Calculated maximum atomic spin moments for crystals of three elements

The values in the following table, the maximum atomic spin moments of 13 crystals of three elements, were obtained from LAK calculations in VASP. The crystal structures had been relaxed beforehand with a different method, rev-vdW-DF2. The mean atomic mass needs no calculation of the crystal, since it follows from the formula alone.

| crystal | structure | mean atomic mass (u) | max. spin moment of an atom (μB) |
|---|---|---|---|
| TiReS4 | P-3m1 | 60.39 | 0.92 |
| VPtS4 | P2/m | 62.38 | 1.28 |
| CrAsSe3 | C2/m | 72.77 | 3.00 |
| MnBi2Te4 | R-3m | 140.47 | 4.36 |
| CrPtS4 | P2/m | 62.55 | 2.86 |
| ReMoTe4 | P-6m2 | 132.09 | 1.24 |
| V2TeSe2 | R3m | 77.49 | 2.19 |
| MnH2O2 | C2/m | 17.79 | 4.56 |
| Ni3GeO4 | Cm | 39.09 | 1.69 |
| TaFeTe4 | P2/m | 124.53 | 2.79 |
| ScFeCl6 | R3 | 39.19 | 4.05 |
| MnBi2S4 | R-3m | 85.88 | 4.45 |
| ReMoSe4 | P-6m2 | 99.67 | 1.10 |

Sorting the crystals by maximum atomic spin moment leaves their mean atomic mass without any recognisable pattern.